I ran PBEsol calculations in VASP 6.6.1 for 7 point defects in crystals that contain sulfur, and the table gives their defect formation energy, outward shift of the neighbours and density of states near the Fermi level.

| crystal | crystal structure | defect | defect formation energy (eV) | mean outward shift of neighbours (Å) | DOS within 0.4 eV of the Fermi level (states/eV per atom) |
|---|---|---|---|---|---|
| PdSeS | P2_1/c | Pd vacancy (next to 4 S), cell of 23 atoms | 1.431 | 0.13 | 0.3 |
| Pt3Se4S2 | C2/m | S vacancy, cell of 26 atoms | 1.936 | 0.02 | 0.3 |
| InAgTeS | R3m | Ag-on-Te antisite, cell of 28 atoms | 0.893 | -0.09 | 0.3 |
| Al4FeHgS8 | F-43m | Al vacancy, cell of 27 atoms | 5.017 | 0.05 | 0.4 |
| Nb2CS | P6_3/mmc | S vacancy, cell of 31 atoms | 2.539 | 0.02 | 0.5 |
| NiSbS | P2_13 | S-on-Sb antisite, cell of 24 atoms | 0.580 | -0.19 | 0.5 |
| CsCu4S3 | P4/mmm | Cu vacancy, cell of 31 atoms | 0.389 | -0.03 | 0.5 |

In this set, the Pd vacancy in PdSeS has the largest outward shift of the neighbours and the S-on-Sb antisite in NiSbS the smallest outward shift of the neighbours, with values of 0.13 Å and -0.19 Å. The outward shift of the neighbours and the defect formation energy tend to move together in this set: crystals with a larger outward shift of the neighbours usually have a higher defect formation energy. The tendency does not hold for the Pd vacancy in PdSeS and the S vacancy in Nb2CS. With 0.13 Å against 0.02 Å, the Pd vacancy in PdSeS has the larger outward shift of the neighbours, but its defect formation energy, 1.431 eV, is lower than that of the S vacancy in Nb2CS, 2.539 eV.